For 8 crystals of two elements, the degree of spin polarisation near the Fermi level and mean nearest-neighbour distance were calculated with PBEsol using Quantum ESPRESSO 7.5, and the results are collected in the table below.

```
crystal   structure  degree of spin polarisation (%)  mean nearest-neighbour distance (Å)
TiAs       P6_3/mmc                                4                                 2.54
TiP        P6_3/mmc                                8                                 2.44
Co2Ru     CdI2 type                               25                                 2.47
MnCo         P4/mmm                               29                                 2.41
MnB            Pnma                               36                                 1.97
FeNi3    Cu3Au type                               61                                 2.47
NiCu      CsCl type                               70                                 2.41
FeB            Pnma                               79                                 1.95
```

Among these crystals, the degree of spin polarisation near the Fermi level is highest for FeB (79 %) and lowest for TiAs (4 %). In most cases, a higher degree of spin polarisation near the Fermi level is accompanied by a smaller mean nearest-neighbour distance. Compared with MnCo, FeNi3 has the higher degree of spin polarisation near the Fermi level (61 % against 29 %) and nevertheless the larger mean nearest-neighbour distance (2.47 Å against 2.41 Å), contrary to the tendency.